Listed are 11 crystals that contain silicon and their band gaps. The calculations used LDA and were carried out in PySCF. Before these calculations, the structures had been relaxed with PBE. The mean atomic mass is given for reference. It is derived from the formula, not computed.

```
crystal      structure  mean atomic mass (u)  band gap (eV)
SiO2          P4_12_12                    20           6.65
HfTiSi2O8        I-4m2                    34           2.40
SiC           wurtzite                    20           2.28
TiSiN2O           P2_1                    24           2.27
SiC2              P3m1                    17           1.49
Si5Ge3           P-43m                    45           0.51
SiSn       zinc blende                    73           0.43
ZrTa2Si6          C222                    69           0.00
HfTa2Si6          C222                    79           0.00
NiSi             P2_13                    43           0.00
Hf4PtSi3            Pm                   124           0.00
```

Where the band gap is larger, the mean atomic mass is mostly lower. Compare HfTiSi2O8 with SiC2. With 2.40 eV against 1.49 eV, HfTiSi2O8 has the larger band gap. Its mean atomic mass, however, is higher, at 34 u against 17 u. Of the crystals listed, 3 contain oxygen. Their mean band gap is 3.77 eV, while the remaining crystals average 0.59 eV.